### Table of density, volume per atom and formation energy for crystals of space group R-3m that contain lead

The table below lists the density, volume per atom and formation energy of 9 crystals of space group R-3m that contain lead, all of which I calculated with PBE in VASP 6.6.1.

```
crystal     density (g/cm³)  volume per atom (Å³)  formation energy (eV/atom)
Si3Pb3N8               8.13                  11.9                      0.4496
Li4InAuPb2             8.02                  19.5                     -0.3340
Pb2NCl                 8.31                  23.2                     -0.0660
CdPbS2                 6.70                  23.8                     -0.5120
CaPbS2                 5.12                  25.2                     -1.3414
SnPb4S5                6.89                  26.7                     -0.5144
MgPb3Se4               7.20                  27.7                     -0.7052
Pb4SeS3                7.49                  27.8                     -0.5489
BaPb3                  9.04                  34.8                     -0.3899
```

When I compared the density with the formation energy, a higher density was most of the time linked to a higher formation energy. For MgPb3Se4 and CdPbS2, the relation is reversed. The density of MgPb3Se4 is higher (7.20 g/cm³ against 6.70 g/cm³), but its formation energy is lower (-0.7052 eV/atom against -0.5120 eV/atom). I found the highest formation energy for Si3Pb3N8, at 0.4496 eV/atom, while the lowest belongs to CaPbS2, at -1.3414 eV/atom.

PBE usually gives volumes slightly larger than measured ones, and so densities that are slightly too low.